For 8 point defects in crystals that contain lanthanum, the change in volume per atom, substitution energy, gap between filled and empty levels and maximum atomic spin moment were computed with PBE in VASP. The table shows them.

| crystal | crystal structure | defect | change in volume (%) | substitution energy (eV) | gap between filled and empty levels (eV) | max. spin moment of an atom (μB) |
|---|---|---|---|---|---|---|
| La2SeO2 | P-3m1 | As-doped, cell of 30 atoms | 0.43 | 2.793 | 0.00 | 0.294 |
| LaFe2BiO6 | R3 | Cd-doped, cell of 30 atoms | 3.74 | 1.678 | 0.00 | 3.758 |
| La2AlGaO6 | R-3 | Ge-doped, cell of 40 atoms | 1.39 | 2.697 | 0.11 | 0.343 |
| CsLaS2 | R-3m | P-doped, cell of 28 atoms | 0.64 | 3.210 | 0.16 | 0.294 |
| LaClO | P4/nmm | As-doped, cell of 24 atoms | 7.25 | 8.628 | 0.25 | 0.324 |
| La2Zr2O7 | Fd-3m | Cl-doped, cell of 44 atoms | 4.14 | 6.295 | 0.37 | 0.142 |
| LaCl3 | P6_3/m | S-doped, cell of 24 atoms | 0.63 | 2.782 | 0.69 | 0.480 |
| La2O3 | P-3m1 | Gd-doped, cell of 30 atoms | −1.09 | 0.095 | 3.38 | 6.772 |

Gd-doped La2O3 has the largest maximum atomic spin moment in the table (6.772 μB). The smallest maximum atomic spin moment belongs to Cl-doped La2Zr2O7 (0.142 μB). The maximum atomic spin moment and the substitution energy mostly run opposite: where the maximum atomic spin moment is larger, the substitution energy tends to be lower. As-doped LaClO and As-doped La2SeO2 go against this. The maximum atomic spin moment of As-doped LaClO is larger (0.324 μB against 0.294 μB), but its substitution energy is higher (8.628 eV against 2.793 eV).

Defect energies are for neutral defects, with atoms exchanged with the pure elements.